**Computed volume per atom, minimum direct gap and basal-plane lattice thermal conductivity at 300 K for crystals of the CdI2 type**

We calculated the volume per atom, minimum direct gap and basal-plane lattice thermal conductivity at 300 K of 7 crystals of the CdI2 type with r2SCAN+D3(BJ), using VASP 6.6.1. The results are given in the table.

| crystal | volume per atom (Å³) | minimum direct gap (eV) | basal-plane lattice thermal conductivity at 300 K (W/(m K)) |
|---|---|---|---|
| SnSe2 | 26.287 | 1.477 | 9.48 |
| SnS2 | 22.916 | 2.252 | 16.07 |
| ZrS2 | 22.697 | 1.807 | 18.20 |
| HfS2 | 22.180 | 2.239 | 19.41 |
| PtO2 | 11.501 | 2.242 | 427.32 |
| PdO2 | 11.229 | 1.655 | 308.78 |
| NiO2 | 9.709 | 1.399 | 378.70 |

The highest basal-plane lattice thermal conductivity at 300 K in the table is that of PtO2, 427.32 W/(m K). The lowest is that of SnSe2, 9.48 W/(m K). In general, a higher basal-plane lattice thermal conductivity at 300 K goes with a smaller volume per atom, with some exceptions. The tendency does not hold for PtO2 and PdO2. Although the basal-plane lattice thermal conductivity at 300 K of PtO2 is higher (427.32 W/(m K) against 308.78 W/(m K)), its volume per atom is larger (11.501 Å³ against 11.229 Å³). The mean basal-plane lattice thermal conductivity at 300 K is 371.60 W/(m K) over the 3 crystals that contain oxygen and 15.79 W/(m K) over the remaining ones.